In the table that follows, 18 crystals of space group I4_1/amd are listed together with their minimum optical phonon frequency, maximum zone-centre phonon frequency without LO shift and mean nearest-neighbour distance, as calculated with PBEsol in VASP 6.6.1.

| crystal | min. optical phonon at Γ (cm⁻¹) | max. phonon at Γ, no LO shift (cm⁻¹) | mean nearest-neighbour distance (Å) |
|---|---|---|---|
| CsReO4 | -57.43 | 977 | 1.9677 |
| Li3GaN2 | -121.65 | 931 | 1.9051 |
| TiSnO4 | -107.66 | 881 | 1.8438 |
| BiVO4 | 71.05 | 862 | 1.8279 |
| ZrSnO4 | 44.13 | 822 | 1.9738 |
| Mg2NF | 110.86 | 566 | 2.1228 |
| CsReS4 | -39.57 | 510 | 2.3935 |
| LiScO2 | 148.14 | 510 | 2.0964 |
| LuInN2 | 117.62 | 499 | 2.3084 |
| HfTiS4 | -31.30 | 492 | 2.2703 |
| ZnSnO2 | -286.07 | 415 | 2.0746 |
| HfTiSe4 | -30.03 | 366 | 2.3871 |
| LiBiO2 | -183.72 | 328 | 2.3504 |
| Al2Cu | 18.99 | 324 | 2.5761 |
| Al | 27.32 | 287 | 2.7115 |
| LaGe2 | 56.11 | 218 | 2.7575 |
| AlSb | -89.40 | 201 | 2.8692 |
| Sb | 59.54 | 109 | 3.0830 |

Among the crystals listed, Sb has the largest mean nearest-neighbour distance, at 3.0830 Å, whereas the smallest mean nearest-neighbour distance, 1.8279 Å, belongs to BiVO4. A tendency is seen for the mean nearest-neighbour distance to decrease as the maximum zone-centre phonon frequency without LO shift increases: crystals with a higher maximum zone-centre phonon frequency without LO shift mostly show a smaller mean nearest-neighbour distance.

An exception is provided by CsReS4 and ZnSnO2. The maximum zone-centre phonon frequency without LO shift is higher for CsReS4, at 510 cm⁻¹ compared with 415 cm⁻¹, yet the mean nearest-neighbour distance of CsReS4 is larger, at 2.3935 Å compared with 2.0746 Å. A further exception is provided by CsReO4 and BiVO4. The higher maximum zone-centre phonon frequency without LO shift is found for CsReO4 (977 cm⁻¹ against 862 cm⁻¹), yet its mean nearest-neighbour distance of 1.9677 Å is larger than the 1.8279 Å obtained for BiVO4.

By the convention adopted for the table, imaginary phonon frequencies are reported as negative numbers. A structure for which such a frequency is found is not stable in the form in which it was computed.